## Crystals of space group P-6m2: volume per atom, density of states near the Fermi level and density

For 12 crystals of space group P-6m2, volume per atom, density of states near the Fermi level and density were calculated with RPBE, using SIESTA.

```
crystal,volume per atom (Å³),DOS within 0.2 eV of the Fermi level (states/eV per atom),density (g/cm³)
Rb4CuSbBr3,50.1,0.326,2.82
Rb4CuAsBr3,46.3,0.287,2.87
Rb4CuBiBr3,51.4,0.345,3.06
CaY6Ag,32.2,1.993,4.39
Zn3InAs2P,22.8,0.445,5.13
Sc6BiSb,24.0,1.386,5.18
Y6ZnAg,28.2,1.228,5.19
Ti6BiSb,19.0,1.570,6.76
Zr6BiSb,23.4,1.241,7.80
MgPb3,31.6,0.493,8.49
ZrHfWC,16.8,0.897,11.49
VW2N3,10.0,0.510,12.75
```

A smaller volume per atom is mostly found in crystals whose density is higher. MgPb3 does not fit this trend. Its density is higher than that of Zn3InAs2P (8.49 g/cm³ against 5.13 g/cm³), yet its volume per atom is larger (31.6 Å³ against 22.8 Å³).

MgPb3 has the larger volume per atom, yet it is the denser of the two. Its atoms are heavier on average, 161 u against 70 u for Zn3InAs2P, and this accounts for the difference. The highest density belongs to VW2N3 (12.75 g/cm³), the lowest to Rb4CuSbBr3 (2.82 g/cm³). Replacing one element by the next in its group does not shift the density steadily: Rb4CuAsBr3 2.87 g/cm³, Rb4CuSbBr3 2.82 g/cm³, Rb4CuBiBr3 3.06 g/cm³. 3 crystals here contain copper. Their density averages 2.92 g/cm³, against 7.46 g/cm³ for the others. These results say nothing about whether every listed crystal can be made, and some have never existed outside of paper.